Each of the 10 crystals that contain hafnium in the table was calculated with SevenNet-l3i5 in SevenNet, and the table gives the resulting volume per atom, elastic constant C12 and elastic constant C11.

| crystal | structure | volume per atom (Å³) | C12 (GPa) | C11 (GPa) |
|---|---|---|---|---|
| HfTa3C2N2 | P3m1 | 11.68 | 171 | 394.4 |
| HfCoAs | half-Heusler | 17.68 | 125 | 143.1 |
| Ba2HfVO6 | P4/mmm | 13.96 | 103 | 250.3 |
| Sr2HfTiO6 | P4mm | 13.38 | 103 | 277.4 |
| BaSr2HfTi2O9 | P-3m1 | 13.16 | 101 | 288.1 |
| CaHf2PbO6 | P4/mmm | 14.10 | 82 | 334.4 |
| Hf3Mo3Si2C4 | P-3m1 | 13.24 | 159 | 321.6 |
| ZrHfGe2O6 | P4/mmm | 13.96 | 164 | 237.6 |
| ZrHf2TiS8 | P-42m | 20.28 | 64 | 140.2 |
| Hf8Al4CN3 | P-3m1 | 16.30 | 105 | 214.7 |

As a rule, though not without exceptions, the volume per atom is smaller for crystals whose elastic constant C11 is higher. The tendency does not hold for CaHf2PbO6 and Sr2HfTiO6. Although the elastic constant C11 of CaHf2PbO6 is higher (334.4 GPa compared with 277.4 GPa), its volume per atom of 14.10 Å³ is larger than the 13.38 Å³ of Sr2HfTiO6. Among these crystals, ZrHf2TiS8 has the largest volume per atom, 20.28 Å³, and HfTa3C2N2 has the smallest, 11.68 Å³.